For 9 crystals of space group I-42m we collect here the volume per atom and minimum direct gap, obtained from calculations with AM05 in VASP. The mean atomic mass is not a result of the calculations. It follows directly from the chemical formula.

```
crystal,mean atomic mass (u),volume per atom (Å³),minimum direct gap (eV)
Zn2GaCuTe4,96.8,27.61,0.715
ZnCu2SiTe4,91.4,26.22,0.290
Mg2AlCuSe4,56.9,23.84,1.434
Zn2InCuS4,54.7,20.14,0.864
Zn2GaCuS4,49.0,18.88,1.360
Zn2AlCuS4,43.7,18.78,1.770
LaLuAl2O6,46.4,10.28,3.865
LuYAl2O6,41.4,9.83,3.781
LuScAl2O6,37.0,9.50,3.078
```

- There is a general tendency for the mean atomic mass to be higher where the volume per atom is larger.
- Compare Zn2AlCuS4 with LaLuAl2O6. Although Zn2AlCuS4 has the larger volume per atom (18.78 Å³ versus 10.28 Å³), its mean atomic mass of 43.7 u is lower than that of LaLuAl2O6, which is 46.4 u.
- If we separate out the 3 crystals that contain oxygen, their mean volume per atom comes to 9.87 Å³, while the rest average 22.58 Å³.